Elastic constant C44, elastic constant C33 and density for a set of crystals that contain lithium

Each of the 6 crystals that contain lithium in the table was calculated with LDA using SIESTA, and the columns give their elastic constant C44, elastic constant C33 and density.

```
crystal  structure  C44 (GPa)  C33 (GPa)  density (g/cm³)
Na3LiO2       R-3m        2.5      62.51             1.73
LiGaS2        P3m1       13.2      72.19             3.05
LiCu3O2       R-3m        4.8     127.35             5.36
LiIn3O2       R-3m        3.7      76.36             5.65
LiInO2      P4/nmm       29.4     269.83             5.70
LiBiO3        R-3c       75.0     156.99             7.29
```

There is a general tendency in the table for the elastic constant C33 to be higher when the density is higher. LiIn3O2 and LiCu3O2 show that the rule can fail. The density is higher for LiIn3O2 (5.65 g/cm³) than for LiCu3O2 (5.36 g/cm³), whereas the elastic constant C33 is lower for LiIn3O2 (76.36 GPa) than for LiCu3O2 (127.35 GPa). The density ranges from 1.73 g/cm³ for Na3LiO2 to 7.29 g/cm³ for LiBiO3. Although the density is almost equal for LiIn3O2 (5.65 g/cm³) and LiInO2 (5.70 g/cm³), the elastic constant C33 differs markedly, 76.36 GPa against 269.83 GPa.